## Volume per atom and formation energy of crystals of two elements

The table listed the volume per atom and formation energy of 15 crystals of two elements, calculated with HSE06 in the unnamed code.

```
crystal     structure  volume per atom (Å³)  formation energy (eV/atom)
TaN           WC type                  10.7                      -1.290
CrP         NiAs type                  11.8                      -0.106
V3Ni            Pm-3n                  12.3                      -0.134
IrRu             C2/m                  13.6                      -0.022
Re3Si           Pm-3n                  14.0                       0.218
Pd3Ge          I4/mcm                  14.8                      -0.593
PtSi             Pnma                  14.9                      -0.802
Pt3Ge          I4/mcm                  15.1                      -0.458
RuGe2          I4/mcm                  15.3                      -0.205
InPd7           Fm-3m                  15.4                      -0.332
Nb3Ni           Pm-3n                  16.1                      -0.032
AlAu           P2_1/m                  17.0                      -0.412
In2Pt    antifluorite                  21.9                      -0.631
Hf6Ta          I4/mmm                  22.3                       0.163
CaPb2            Pnma                  31.3                      -0.371
```

The formation energy and the volume per atom showed no evident connection among these crystals.